Results for films that contain germanium: density of states near the Fermi level and work function

This table collects calculated density of states near the Fermi level and work function for 12 films that contain germanium. The calculations used r2SCAN and were carried out in the unnamed code. Geometries come from a prior relaxation with PBEsol.

| crystal | crystal structure | film | DOS within 0.2 eV of the Fermi level (states/eV per atom) | work function (eV) |
|---|---|---|---|---|
| Si3GeSn2C4(11-20) | R3m | 6.8 Å | 0.152 | 4.541 |
| ThCu2Ge2(100) | I4/mmm | 8.3 Å | 0.455 | 4.087 |
| TaSi3Ge2C2(11-20) | P3m1 | 6.7 Å | 0.288 | 4.812 |
| Ti2Si3Ge(100) | C2 | 6.3 Å | 0.576 | 4.251 |
| Ge2As3P5(11-20) | – | 9 Å, Ge at the surface | 0.519 | 4.885 |
| Ge3Pb(11-20) | P3m1 | 6.3 Å | 0.413 | 4.918 |
| LaTiGe2(001) | Cmcm | 6.2 Å | 1.116 | 3.439 |
| WGeSn(100) | C2/m | 13.0 Å | 0.558 | 4.503 |
| Mn2IrGe(110) | F-43m | 4.1 Å | 0.655 | 4.186 |
| TiSiGe(100) | Fdd2 | 6.1 Å | 0.648 | 4.045 |
| W3Si4Ge2(010) | C2/m | 4.6 Å | 0.476 | 4.604 |
| Pd2Ge(10-10) | P-62m | 17.4 Å | 0.252 | 4.714 |

In general, a larger work function goes with a lower density of states near the Fermi level in this table. One exception is Ge2As3P5(11-20) compared with Si3GeSn2C4(11-20). Its work function of 4.885 eV exceeds the 4.541 eV of Si3GeSn2C4(11-20), while its density of states near the Fermi level of 0.519 states/eV per atom is higher than the 0.152 states/eV per atom of Si3GeSn2C4(11-20). At 4.918 eV, the work function of Ge3Pb(11-20) is the largest in the set. The work function of LaTiGe2(001), 3.439 eV, is the smallest.